### Crystals that contain aluminium and their calculated effective electron mass and band gap

The table below lists the effective electron mass and band gap of 14 crystals that contain aluminium, as calculated with PBEsol in VASP. It should be kept in mind that the mean atomic mass follows from the formula alone and is not a computed result.

| crystal | structure | mean atomic mass (u) | electron mass (mₑ) | band gap (eV) |
|---|---|---|---|---|
| CaHfAl2O6 | I-42m | 37 | 1.036 | 3.092 |
| LuYAl2O6 | P3m1 | 41 | 0.370 | 2.930 |
| Al5Ga2N7 | R3m | 27 | 0.397 | 2.857 |
| La3AlO6 | P3m1 | 54 | 0.650 | 2.553 |
| TaAlSn2O6 | Fm-3m | 54 | 0.234 | 1.775 |
| Al3GaS6 | Cm | 34 | 0.459 | 1.684 |
| LuMgAlO4 | I4mm | 41 | 0.270 | 1.545 |
| GaAlP2 | Pmc2_1 | 40 | 0.308 | 1.317 |
| Sc2AlGa3N6 | P3m1 | 34 | 0.415 | 1.316 |
| AlGaIn2O6 | Pm | 42 | 0.198 | 1.274 |
| AlInS3 | C2/m | 48 | 0.150 | 1.007 |
| AlGa2In3P6 | Cm | 58 | 0.109 | 0.944 |
| Al6As5N | P31m | 46 | 0.134 | 0.693 |
| Al3Ga2Sb4As | Cm | 78 | 0.052 | 0.531 |

In most cases, the crystals whose band gap is larger are also those whose effective electron mass is larger. One exception is TaAlSn2O6. Its band gap of 1.775 eV exceeds the 1.316 eV of Sc2AlGa3N6, while its effective electron mass, at 0.234 mₑ, is smaller than that of Sc2AlGa3N6, at 0.415 mₑ. The band gap ranges from 0.531 eV for Al3Ga2Sb4As to 3.092 eV for CaHfAl2O6. For the 6 crystals that contain oxygen, the mean band gap amounts to 2.195 eV, compared with 1.294 eV for the remainder of the table.